Crystals of space group P-3m1 that contain nitrogen: maximum zone-centre phonon frequency without LO shift, lattice parameter a and minimum optical phonon frequency

Listed below are 7 crystals of space group P-3m1 that contain nitrogen with their maximum zone-centre phonon frequency without LO shift, lattice parameter a and minimum optical phonon frequency, as obtained from LDA calculations in CP2K 2026.2.

| crystal | max. phonon at Γ, no LO shift (cm⁻¹) | a (Å) | min. optical phonon at Γ (cm⁻¹) |
|---|---|---|---|
| BSbN2 | 761 | 2.84 | 19 |
| Sc2GaN3 | 666 | 3.10 | 117 |
| Y2InN3 | 571 | 3.38 | 97 |
| YSc2N3 | 626 | 3.23 | 158 |
| Sc2AlN3 | 716 | 3.05 | 191 |
| Sc2BN3 | 762 | 2.97 | -509 |
| Sc2InN3 | 630 | 3.20 | 122 |

In general, a larger lattice parameter a goes with a lower maximum zone-centre phonon frequency without LO shift in this table, although the relation does not hold for every pair. An exception to this tendency is Sc2BN3: its lattice parameter a is larger than that of BSbN2 (2.97 Å against 2.84 Å), yet its maximum zone-centre phonon frequency without LO shift is higher (762 cm⁻¹ against 761 cm⁻¹).

The series Sc2BN3 2.97 Å, Sc2AlN3 3.05 Å, Sc2GaN3 3.10 Å, Sc2InN3 3.20 Å differs only in one element, taken from successive periods of the same group. The lattice parameter a becomes larger at every step. Of all entries, Y2InN3 has the largest lattice parameter a, at 3.38 Å, and BSbN2 the smallest, at 2.84 Å.

The phonon frequencies are tabulated with imaginary values written as negative numbers. Any negative value therefore marks the structure as unstable in this form.